For 8 crystals that contain manganese we have calculated the density of states near the Fermi level and Fermi velocity with r2SCAN, using VASP, and the results are collected in the following table. The crystal structures had been relaxed beforehand with another method, PBEsol. The mean atomic mass in the table is not a result of the calculations. It follows directly from the formula.

| crystal | DOS within 0.2 eV of the Fermi level (states/eV per atom) | mean Fermi velocity (×10⁵ m/s) | mean atomic mass (u) |
|---|---|---|---|
| VMnP2 (P-3m1) | 0.50 | 3.072 | 42 |
| MnCrGeP (P3m1) | 0.54 | 2.523 | 53 |
| MnCo2 (CdI2 type) | 1.48 | 2.977 | 58 |
| MnCoNi2 (C2/m) | 0.86 | 3.040 | 58 |
| MnFeNiPd (P4mm) | 0.55 | 4.493 | 69 |
| MnRh2Ge (Heusler) | 0.29 | 5.674 | 83 |
| LaMnAg2 (P4/mmm) | 0.59 | 4.688 | 102 |
| MnPt (P4/mmm) | 0.26 | 9.390 | 125 |

Crystals with a higher mean atomic mass tend to have a higher Fermi velocity as well, though the rule is not without exceptions. Exceptions exist, and MnCo2 and VMnP2 provide one. Although MnCo2 has the higher mean atomic mass of the two, 58 u against 42 u, its Fermi velocity of 2.977 ×10⁵ m/s is lower than that of VMnP2, 3.072 ×10⁵ m/s. The Fermi velocity spans a range from 2.523 ×10⁵ m/s for MnCrGeP up to 9.390 ×10⁵ m/s for MnPt.